Maximum gap near the Fermi level and maximum atomic spin moment: point defects in crystals that contain silicon

This table holds calculated maximum gap near the Fermi level and maximum atomic spin moment for 9 point defects in crystals that contain silicon. The method is PBE+D3(BJ), and the program is SIESTA. All structures were first relaxed with PBE. The calculations here then started from them.

| crystal | crystal structure | defect | max. gap near the Fermi level (eV) | max. spin moment of an atom (μB) |
|---|---|---|---|---|
| Mg2SiGeO6 | R3 | In-doped, cell of 40 atoms | 3.584 | 0.1 |
| SnSiO4 | P-42_1m | Sn vacancy, cell of 23 atoms | 1.466 | 0.5 |
| Si2Ge3SnN8 | Pm | Ge vacancy (site 3 of 3), cell of 27 atoms | 1.080 | 0.8 |
| SiO2 | C2 | Sb-doped, cell of 24 atoms | 2.895 | 0.3 |
| Si3N4 | I-43d | C-doped, cell of 28 atoms | 2.311 | 0.6 |
| Ca2SiCO6 | R32 | 12.5% Na | 3.779 | 0.1 |
| Si2GeN4 | P2_1/m | Si vacancy (site 2 of 2), cell of 27 atoms | 2.618 | 0.8 |
| Si4GeSnN8 | Pm | Si vacancy (site 1 of 4), cell of 27 atoms | 1.397 | 0.9 |
| Si5GeN8 | Pm | Si vacancy (site 2 of 5), cell of 27 atoms | 3.322 | 0.8 |

Crystals with a larger maximum atomic spin moment mostly have a smaller maximum gap near the Fermi level. The Si vacancy in Si5GeN8 and the Sn vacancy in SnSiO4 go against this. The Si vacancy in Si5GeN8 has the larger maximum atomic spin moment, 0.8 μB to 0.5 μB, while its maximum gap near the Fermi level of 3.322 eV is larger than the 1.466 eV of the Sn vacancy in SnSiO4. Of the crystals here, 4 contain oxygen. The maximum atomic spin moment averages 0.2 μB among them and 0.8 μB among the rest.